Calculations with LDA in CP2K 2026.2 gave the volume per atom and formation energy shown here for 13 crystals of space group R-3m. Unlike the other quantities, the mean atomic mass requires no calculation beyond the formula.

```
crystal   volume per atom (Å³)  mean atomic mass (u)  formation energy (eV/atom)
Ca6As3P                 30.151                 49.62                      −0.932
Sc2GeTe4                28.596                 96.13                      −0.307
Sn2TeSe                 28.002                111.00                      −0.307
NiI2                    27.377                104.16                      −0.385
Sn2TeS3                 24.739                 76.87                      −0.368
P4Te3                   21.668                 72.39                       0.185
Mg3ZnSe4                19.601                 56.77                      −1.000
MgZnSe2                 19.076                 61.91                      −0.785
Mg3ZnS4                 16.799                 33.32                      −1.300
Sc6InN7                 11.099                 34.47                      −2.053
SnN3                    10.619                 40.18                       0.440
CoAgO2                  10.125                 49.70                      −0.897
Mg3ZnO4                  9.301                 25.29                      −2.526
```

The highest formation energy in the table belongs to SnN3 (0.440 eV/atom), the lowest formation energy to Mg3ZnO4 (−2.526 eV/atom). The table shows a tendency for the mean atomic mass to be higher in crystals whose formation energy is higher. Against the trend, SnN3, although its formation energy (0.440 eV/atom) is higher than that of NiI2 (−0.385 eV/atom), has a mean atomic mass of 40.18 u, which is lower than the 104.16 u of NiI2. Replacing one element by the next member of its group raises the formation energy at every step: Mg3ZnO4 −2.526 eV/atom, Mg3ZnS4 −1.300 eV/atom, Mg3ZnSe4 −1.000 eV/atom.